The table lists band gap, formation energy and mean nearest-neighbour distance for 13 crystals that contain barium, calculated with PBEsol in VASP. The mean atomic mass is taken from the formula, not computed.

\begin{tabular}{lrrrrr}
\hline
crystal & structure & band gap (eV) & mean atomic mass (u) & formation energy (eV/atom) & mean nearest-neighbour distance (Å) \\
\hline
BaCu4As2 & R-3m & 0.0 & 77.3 & -0.36 & 2.55 \\
Ba2SrPbO & P4/mmm & 0.0 & 117.1 & -1.44 & 2.88 \\
BaIn2 & Imma & 0.0 & 122.3 & -0.55 & 3.14 \\
BaZrIr6Si4 & P6/mmm & 0.0 & 124.5 & -0.66 & 2.55 \\
Ba3Zr2TiO9 & P4/mmm & 1.8 & 52.4 & -3.36 & 2.20 \\
BaSrAl8 & Cmmm & 0.0 & 44.1 & -0.23 & 2.81 \\
BaCa3O & Pm-3m & 0.0 & 54.7 & -0.83 & 2.85 \\
BaCdSi2 & Amm2 & 0.0 & 76.5 & -0.11 & 2.74 \\
BaLiAgGeSe4 & I-4 & 0.6 & 80.1 & -0.93 & 2.55 \\
BaFeSn2O6 & P4/mmm & 0.0 & 52.7 & -1.50 & 2.17 \\
BaMn2Al2 & I4/mmm & 0.0 & 60.2 & 0.25 & 2.74 \\
Ba2MgTe3 & P-6 & 1.2 & 113.6 & -1.08 & 2.93 \\
Ba2InSbO6 & Fm-3m & 0.9 & 60.7 & -2.28 & 2.19 \\
\hline
\end{tabular}

A higher formation energy generally goes with a smaller band gap here, though not in every case. An exception: BaLiAgGeSe4 has a higher formation energy than BaFeSn2O6 (-0.93 eV/atom against -1.50 eV/atom), yet its band gap is larger (0.6 eV against 0.0 eV). BaMn2Al2 has the highest formation energy in the table (0.25 eV/atom), and Ba3Zr2TiO9 has the lowest formation energy (-3.36 eV/atom). If the table is split, the 5 crystals that contain oxygen come to a mean formation energy of -1.88 eV/atom, the rest to -0.46 eV/atom.